Outward shift of the neighbours, defect formation energy and maximum shift of a host atom for point defects in crystals that contain selenium

For each of 7 point defects in crystals that contain selenium, the file records the outward shift of the neighbours, defect formation energy and maximum shift of a host atom as calculated with PBE+D3(BJ) using GPAW.

| crystal | crystal structure | defect | mean outward shift of neighbours (Å) | defect formation energy (eV) | max. shift of a host atom (Å) |
|---|---|---|---|---|---|
| MoSeS | Cm | Mo vacancy (site 2 of 3), cell of 26 atoms | −0.022 | 6.734 | 0.24 |
| MoSe2 | P6_3/mmc | Mo vacancy, cell of 23 atoms | −0.069 | 5.279 | 0.07 |
| GaIn3Se4 | P3m1 | Ga vacancy (site 2 of 2), cell of 47 atoms | −0.560 | 2.055 | 1.23 |
| Ga4Se3S | R3m | Ga vacancy (site 3 of 4), cell of 31 atoms | −0.606 | 2.801 | 1.19 |
| GaSe | P-6m2 | Ga-on-Se antisite (site 1 of 2), cell of 32 atoms | 0.016 | 1.736 | 0.11 |
| W2Se3S | P-6m2 | Se-on-S antisite, cell of 36 atoms | 0.042 | 0.536 | 0.05 |
| Ga2In2SeS3 | P3m1 | Ga vacancy (site 2 of 2), cell of 31 atoms | −0.538 | 2.582 | 1.22 |

In most cases, the entries with a larger maximum shift of a host atom are those with a smaller outward shift of the neighbours. One counter-example is the Mo vacancy in MoSeS, whose maximum shift of a host atom of 0.24 Å is larger than the 0.07 Å of the Mo vacancy in MoSe2. Even so, its outward shift of the neighbours is larger, at −0.022 Å compared with −0.069 Å. The 4 crystals that contain gallium have a mean outward shift of the neighbours of −0.422 Å. For the remaining entries the mean is −0.016 Å. The values of outward shift of the neighbours span from −0.606 Å (the Ga vacancy in Ga4Se3S) up to 0.042 Å (the Se-on-S antisite in W2Se3S). Every defect in this data set is neutral, and the energies assume that atoms are exchanged with the pure elements.